Below are 10 crystals that contain iridium. Their densities of states near the Fermi level were calculated with r2SCAN+rVV10. The program was VASP 6.6.1. These calculations start from structures relaxed with r2SCAN. The mean atomic mass is not a result of the calculations. It follows from the formula.

| crystal | structure | mean atomic mass (u) | DOS within 0.2 eV of the Fermi level (states/eV per atom) |
|---|---|---|---|
| Al6Cu2Ir | P2/m | 53 | 0.312 |
| Al3Cu2Ir | Fmm2 | 67 | 0.305 |
| TiIrSi2 | P2_1/m | 74 | 0.479 |
| Ti3Cu5IrW | Amm2 | 84 | 0.641 |
| IrRuSiGe | P2_1 | 99 | 0.665 |
| PtIrSiGe | Pm | 122 | 0.139 |
| MnIr | Cmmm | 124 | 0.917 |
| TiAlIr4 | F-43m | 141 | 0.773 |
| IrMo | Pmma | 144 | 0.661 |
| Hf2Ir | I4/mcm | 183 | 0.813 |

MnIr has the highest density of states near the Fermi level, with 0.917 states/eV per atom. PtIrSiGe has the lowest, with 0.139 states/eV per atom. As a rule, a higher density of states near the Fermi level goes with a higher mean atomic mass in this table. An exception is TiIrSi2. Its density of states near the Fermi level of 0.479 states/eV per atom is higher than the 0.139 states/eV per atom of PtIrSiGe. Its mean atomic mass of 74 u is lower than the 122 u of PtIrSiGe. MnIr and IrMo are another exception. MnIr has the higher density of states near the Fermi level, with 0.917 states/eV per atom against 0.661 states/eV per atom. Yet its mean atomic mass of 124 u is lower than that of IrMo, which is 144 u. 3 crystals in the table contain copper. Their mean density of states near the Fermi level is 0.419 states/eV per atom. The mean for the others is 0.635 states/eV per atom.